Here I collect 8 crystals of space group P6/mmm together with their product of resistivity and mean free path, formation energy and c-axis Drude plasma energy. All values come from my own r2SCAN calculations in the unnamed code.

\begin{tabular}{lrrr}
\hline
crystal & resistivity × mean free path (×10⁻¹⁶ Ω m²) & formation energy (eV/atom) & c-axis Drude plasma energy (eV) \\
\hline
TaB2 & 5.7 & -0.677 & 9.629 \\
AlP2 & 5.6 & 0.503 & 8.388 \\
MgB2 & 9.3 & -0.181 & 6.749 \\
SrZn5 & 12.5 & -0.228 & 6.693 \\
SrGe2 & 15.0 & -0.481 & 3.512 \\
LaPd2 & 16.5 & -0.781 & 3.412 \\
SrSi2 & 10.7 & -0.359 & 3.323 \\
SrGa2 & 21.2 & -0.605 & 2.714 \\
\hline
\end{tabular}

On the whole, crystals with a higher c-axis Drude plasma energy have a smaller product of resistivity and mean free path, though the rule is not strict. Compare SrGe2 and SrSi2. The c-axis Drude plasma energy is 3.512 eV for SrGe2 and 3.323 eV for SrSi2, the product of resistivity and mean free path 15.0 ×10⁻¹⁶ Ω m² and 10.7 ×10⁻¹⁶ Ω m². Here the crystal with the higher c-axis Drude plasma energy has the larger product of resistivity and mean free path, contrary to the trend. The mean product of resistivity and mean free path is 14.8 ×10⁻¹⁶ Ω m² for the 4 crystals that contain strontium and 9.3 ×10⁻¹⁶ Ω m² for all others.